Calculated maximum atomic spin moments for crystals of the NiAs type

The table lists maximum atomic spin moments for 6 crystals of the NiAs type, calculated with HSE06 in the unnamed plane-wave code. The geometries were taken from an earlier relaxation with PBE. Unlike the other columns, the mean atomic mass comes from the formula and was not calculated.

```
crystal	mean atomic mass (u)	max. spin moment of an atom (μB)
FeSe	67	3.40
FeTe	92	3.33
MnS	43	4.30
MnSe	67	4.40
FeO	36	3.45
MnTe	91	4.44
```

The maximum atomic spin moment ranges from 3.33 μB for FeTe up to 4.44 μB for MnTe. For these crystals, the maximum atomic spin moment and the mean atomic mass show no evident connection.

Replacing one element by its heavier group neighbours, as in MnS 4.30 μB, MnSe 4.40 μB, MnTe 4.44 μB, increases the maximum atomic spin moment each time. Averaged over the 3 crystals that contain manganese, the maximum atomic spin moment is 4.38 μB, against 3.39 μB for the rest.